The values below were calculated, not measured. They cover minimum optical phonon frequencies for 8 crystals of space group R3 and were obtained with PBEsol in VASP 6.6.1. Unlike the other columns, the mean atomic mass followed directly from the formula.

| crystal | min. optical phonon at Γ (cm⁻¹) | mean atomic mass (u) |
|---|---|---|
| InAu4Bi | -27 | 185.3 |
| Si7Ge | 118 | 33.7 |
| ScFeBi2O6 | 86 | 61.5 |
| SrHfC3N6 | 91 | 35.1 |
| ZnCdGe2O6 | 109 | 41.9 |
| NaLiTiMoO6 | 120 | 27.0 |
| LaYScAlO6 | 114 | 39.6 |
| LiTa2HO6 | -1395 | 46.6 |

The highest minimum optical phonon frequency was found for NaLiTiMoO6, at 120 cm⁻¹. The lowest minimum optical phonon frequency was that of LiTa2HO6, at -1395 cm⁻¹. Where the minimum optical phonon frequency was higher, the mean atomic mass was mostly lower. The comparison of InAu4Bi with LiTa2HO6 ran the other way. With -27 cm⁻¹ against -1395 cm⁻¹, InAu4Bi had the higher minimum optical phonon frequency, yet its mean atomic mass of 185.3 u was higher than the 46.6 u of LiTa2HO6.

In the table of phonon frequencies, a negative entry marked an imaginary frequency, which showed that the structure was not stable in this form.